The table below gathers 13 crystals that contain lead and gives their density and mean nearest-neighbour distance, all calculated with PBEsol in GPAW 26.7.0.

<table>
<tr><th>crystal</th><th>structure</th><th>density (g/cm³)</th><th>mean nearest-neighbour distance (Å)</th></tr>
<tr><td>Nb3Pb</td><td>Pm-3n</td><td>10.8</td><td>2.73</td></tr>
<tr><td>InPb</td><td>R-3m</td><td>9.6</td><td>3.38</td></tr>
<tr><td>SnPb</td><td>R-3m</td><td>9.6</td><td>3.40</td></tr>
<tr><td>VPbN2</td><td>R-3m</td><td>9.5</td><td>2.21</td></tr>
<tr><td>Ba2SnPbO6</td><td>P4/mmm</td><td>7.8</td><td>2.25</td></tr>
<tr><td>WPbO4</td><td>P2_13</td><td>7.6</td><td>1.87</td></tr>
<tr><td>ZnSn2Pb3Se6</td><td>P4mm</td><td>7.4</td><td>2.78</td></tr>
<tr><td>PbBiSbTe4</td><td>I-4m2</td><td>7.2</td><td>3.08</td></tr>
<tr><td>SnPbTeS</td><td>P2/m</td><td>7.2</td><td>2.98</td></tr>
<tr><td>PbTiO3</td><td>I4/m</td><td>7.0</td><td>1.92</td></tr>
<tr><td>BaPb2P2</td><td>P-3m1</td><td>6.8</td><td>2.86</td></tr>
<tr><td>HgPb5S6</td><td>P-6m2</td><td>6.6</td><td>2.77</td></tr>
<tr><td>TlPbBr3</td><td>cubic perovskite</td><td>5.5</td><td>3.15</td></tr>
</table>

The mean nearest-neighbour distance and the density show no clear connection in this table. Nb3Pb and HgPb5S6 are almost identical in mean nearest-neighbour distance, at 2.73 Å and 2.77 Å, yet their density differs clearly: 10.8 g/cm³ against 6.6 g/cm³.